Films that contain silicon: calculated work function and density of states near the Fermi level

For 12 films that contain silicon we calculated the work function and density of states near the Fermi level with PBE, using GPAW, and the results are collected in the table below.

| crystal | crystal structure | film | work function (eV) | DOS within 0.2 eV of the Fermi level (states/eV per atom) |
|---|---|---|---|---|
| TiRuSi(001) | Pnma | 10.9 Å | 3.6 | 0.90 |
| TiSi(100) | – | 7 Å, Ti at the surface | 3.9 | 0.72 |
| VSiGe(110) | F222 | 4.1 Å | 4.1 | 0.65 |
| NiPdSiGe(100) | Pmn2_1 | 5.0 Å | 4.5 | 0.37 |
| CoNi2IrSi4(010) | – | 12 Å, Co at the surface | 4.4 | 0.48 |
| Ti2W5Si5Ge3(100) | – | 8 Å, Ti at the surface | 4.2 | 0.58 |
| TaWMoSi6(001) | – | 10 Å, Ta at the surface | 4.8 | 0.46 |
| PtSi(010) | Pnma | 5.5 Å | 4.8 | 0.40 |
| Pt2SiGe(100) | – | 8 Å, Ge at the surface | 4.9 | 0.29 |
| CoNiSi2(100) | Pmn2_1 | 7.9 Å | 4.6 | 0.50 |
| NiSi(110) | Pmmn | 8.9 Å | 4.8 | 0.26 |
| YNi2Si2(100) | I4/mmm | 6.0 Å | 4.2 | 0.68 |

At one end of the range sits Pt2SiGe(100), whose work function is 4.9 eV, and at the other end sits TiRuSi(001), with 3.6 eV. As a rule, though not in every case, the crystals with a higher density of states near the Fermi level are those with a smaller work function. TaWMoSi6(001) and NiPdSiGe(100) go against this tendency: with a density of states near the Fermi level of 0.46 states/eV per atom, TaWMoSi6(001) exceeds NiPdSiGe(100) (0.37 states/eV per atom) in this respect, yet its work function, 4.8 eV, is larger than that of NiPdSiGe(100), 4.5 eV. For the 3 crystals that contain titanium, the mean work function comes to 3.9 eV, and for the rest it comes to 4.6 eV.